Young's modulus and transverse speed of sound calculated for crystals of space group P-3m1 that contain iridium

A table of 9 crystals of space group P-3m1 that contain iridium is given below, with the Young's modulus and transverse speed of sound of each. These quantities were computed with PET-OMAD-S, and UPET was used for the calculations.

```json
[
  {"crystal": "Y3Ag2Ir", "Young's modulus (GPa)": 92.85, "transverse speed of sound (km/s)": 2.001},
  {"crystal": "Y3AgIr2", "Young's modulus (GPa)": 105.83, "transverse speed of sound (km/s)": 1.952},
  {"crystal": "Sc3Ag2Ir", "Young's modulus (GPa)": 113.40, "transverse speed of sound (km/s)": 2.259},
  {"crystal": "Sc3AgIr2", "Young's modulus (GPa)": 122.73, "transverse speed of sound (km/s)": 2.111},
  {"crystal": "Cu2Ir", "Young's modulus (GPa)": 231.83, "transverse speed of sound (km/s)": 2.496},
  {"crystal": "Ir3Si2", "Young's modulus (GPa)": 254.34, "transverse speed of sound (km/s)": 2.530},
  {"crystal": "Al3Co2Ir", "Young's modulus (GPa)": 258.35, "transverse speed of sound (km/s)": 3.353},
  {"crystal": "Al3CoIr2", "Young's modulus (GPa)": 259.01, "transverse speed of sound (km/s)": 2.965},
  {"crystal": "IrRu", "Young's modulus (GPa)": 484.10, "transverse speed of sound (km/s)": 3.273}
]
```

The highest Young's modulus in the table is found for IrRu (484.10 GPa), and the lowest Young's modulus for Y3Ag2Ir (92.85 GPa). A higher Young's modulus mostly goes with a higher transverse speed of sound in this table, but not in every case. The trend does not hold everywhere. Compared with Y3Ag2Ir, Y3AgIr2 has a higher Young's modulus (105.83 GPa against 92.85 GPa), but its transverse speed of sound is lower (1.952 km/s against 2.001 km/s). The table can be split into the 4 crystals that contain silver and the rest. The mean Young's modulus is 108.70 GPa for the first group and 297.53 GPa for the second.